**On the mean nearest-neighbour distance, maximum zone-centre phonon frequency without LO shift and band gap of crystals that contain oxygen**

Calculated values of the mean nearest-neighbour distance, maximum zone-centre phonon frequency without LO shift and band gap are given below for 16 crystals that contain oxygen. They were obtained with RPBE, using SIESTA. It should be borne in mind that the mean atomic mass is determined by the chemical formula alone and was not calculated.

```
crystal           structure  mean nearest-neighbour distance (Å)  mean atomic mass (u)  max. phonon at Γ, no LO shift (cm⁻¹)  band gap (eV)
SiGeO4                F-43m                                1.653                  27.5                                1089.5          3.570
Si3GeO8                Cmmm                                1.803                  23.7                                 868.9          3.054
Ba2YNbO6              Fm-3m                                2.252                  55.2                                 752.9          2.884
ScAlO3                 C2/m                                1.851                  24.0                                 747.8          4.055
Ba2ScNbO6             Fm-3m                                2.227                  50.9                                 739.8          2.595
PtOsO4                 Cmmm                                1.972                  74.9                                 691.5          0.000
HfTiO4                I-4m2                                2.012                  48.4                                 641.6          2.167
Mg2ZnCdO4              P4mm                                2.149                  36.3                                 542.7          0.748
HfPbO3     cubic perovskite                                2.267                  86.7                                 528.0          2.385
MgZnO2                 P3m1                                2.024                  30.4                                 509.8          1.899
MgZnCd2O4                Pm                                2.069                  47.3                                 503.2          0.736
SrTiO3     cubic perovskite                                2.147                  36.7                                 494.4          1.773
BaNbO3     cubic perovskite                                2.252                  55.6                                 477.5          0.000
BaZrO3     cubic perovskite                                2.307                  55.3                                 448.5          3.055
Hg2O                  Pn-3m                                2.247                 139.1                                 356.3          0.000
Ba2Br2O                Cmmm                                2.988                  90.1                                 336.8          3.048
```

In general, a larger mean nearest-neighbour distance is accompanied by a lower maximum zone-centre phonon frequency without LO shift, although the relation is not strict. Comparison of Ba2YNbO6 with MgZnO2 shows a departure from this pattern. The mean nearest-neighbour distance of Ba2YNbO6 is larger (2.252 Å compared with 2.024 Å), whereas its maximum zone-centre phonon frequency without LO shift is higher (752.9 cm⁻¹ compared with 509.8 cm⁻¹). Of all entries, the maximum zone-centre phonon frequency without LO shift of SiGeO4 is the highest, with 1089.5 cm⁻¹. The maximum zone-centre phonon frequency without LO shift of Ba2Br2O is the lowest, with 336.8 cm⁻¹.